### A table of volume per atom and band gap for crystals that contain sulfur

The table below lists the volume per atom and band gap of 7 crystals that contain sulfur, all calculated with PBE in the unnamed code.

```
crystal,volume per atom (Å³),band gap (eV)
Hf3SnS8 (P3m1),26.89,1.2
Na2S (P6_3/mmc),20.83,1.7
Zr3S (Cu3Au type),19.29,0.0
Cd4SeS3 (P3m1),26.93,0.7
BaS (I4mm),33.21,2.2
Hf3S (Cu3Au type),19.59,0.0
YAuS2 (P4/mmm),21.06,0.0
```

Most of the time, the crystals whose band gap is larger are also the ones whose volume per atom is larger. One case that goes against this is Na2S compared with Cd4SeS3. With a band gap of 1.7 eV against 0.7 eV, Na2S has the larger band gap, but its volume per atom of 20.83 Å³ is smaller than the 26.93 Å³ of Cd4SeS3.

Volumes from PBE tend to be a bit larger than measured ones, which makes the densities a bit too low.